The band gap and electron affinity of films with (010) faces

We look at 9 films with (010) faces in this table. The columns hold the band gap and electron affinity. Every value was calculated with CP2K 2026.2 using LDA. Before these calculations, each structure was relaxed with PBE.

| crystal | crystal structure | film | band gap (eV) | electron affinity (eV) |
|---|---|---|---|---|
| SnSiO4(010) | Cmmm | 6.5 Å | 1.415 | 6.615 |
| MgZnO2(010) | C2/m | 7.6 Å | 0.612 | 4.503 |
| AlIn2Cu3O6(010) | C2/m | 14.4 Å | 0.221 | 4.379 |
| AlGa5As6(010) | Cm | 18.3 Å | 0.668 | 4.357 |
| Zn4TeSeS2(010) | Cm | 6.1 Å | 1.983 | 3.817 |
| LaBO3(010) | P2_1/m | 5.1 Å | 3.567 | 3.169 |
| ScGaN2(010) | Pmmn | 9.0 Å | 1.489 | 3.119 |
| ZrTiPb2O6(010) | Amm2 | 8.0 Å | 2.410 | 3.042 |
| SiGe(010) | Cm | 4.0 Å, H-capped | 2.049 | 2.852 |

Now compare band gap and electron affinity. Crystals with a larger band gap mostly have a smaller electron affinity. This is a tendency, not a strict rule. The trend does not hold for every pair. Compare SnSiO4(010) with AlIn2Cu3O6(010). The band gap of SnSiO4(010) is 1.415 eV, that of AlIn2Cu3O6(010) is 0.221 eV. But the electron affinity of SnSiO4(010) is larger, at 6.615 eV against 4.379 eV.